In FLEUR, we ran PBEsol calculations on 14 crystals of two elements. The table holds the resulting maximum atomic spin moment and Fermi velocity. The mean atomic mass in the table is not a result of the calculations. It follows directly from the chemical formula.

```
crystal   structure  max. spin moment of an atom (μB)  mean atomic mass (u)  mean Fermi velocity (×10⁵ m/s)
MnAl2        P4/mmm                             1.273                 36.30                           3.635
TiFe3    Cu3Au type                             1.393                 53.85                           2.433
Fe2Co          Fmmm                             2.479                 56.87                           3.583
Co3Ni         P-6m2                             1.684                 58.87                           3.047
MnCu3          Pmmm                             3.318                 61.39                           4.626
ErAl3    Cu3Au type                             2.493                 62.05                           0.649
CoCu3          Cmmm                             1.378                 62.39                           3.388
TiGa2        P6/mmm                             0.000                 62.44                           2.600
EuF2       fluorite                             6.805                 63.32                           0.848
Co3Ru          R-3m                             1.671                 69.47                           3.115
Fe2Pd         P-3m1                             2.773                 72.70                           2.704
MnSn2        P4/mmm                             2.862                 97.45                           5.059
CoPt3    Cu3Au type                             1.943                161.04                           3.389
GdPt3    Cu3Au type                             6.935                185.62                           4.166
```

The highest Fermi velocity in the table belongs to MnSn2 and the lowest Fermi velocity to ErAl3. The maximum atomic spin moment and the Fermi velocity vary here without any evident relation to each other. Fe2Co (maximum atomic spin moment 2.479 μB, Fermi velocity 3.583 ×10⁵ m/s) and ErAl3 (maximum atomic spin moment 2.493 μB, Fermi velocity 0.649 ×10⁵ m/s) show that two crystals with nearly equal maximum atomic spin moment can differ clearly in Fermi velocity. Among the crystals in the table, 3 contain manganese. Their mean Fermi velocity is 4.440 ×10⁵ m/s, compared with 2.720 ×10⁵ m/s for all others.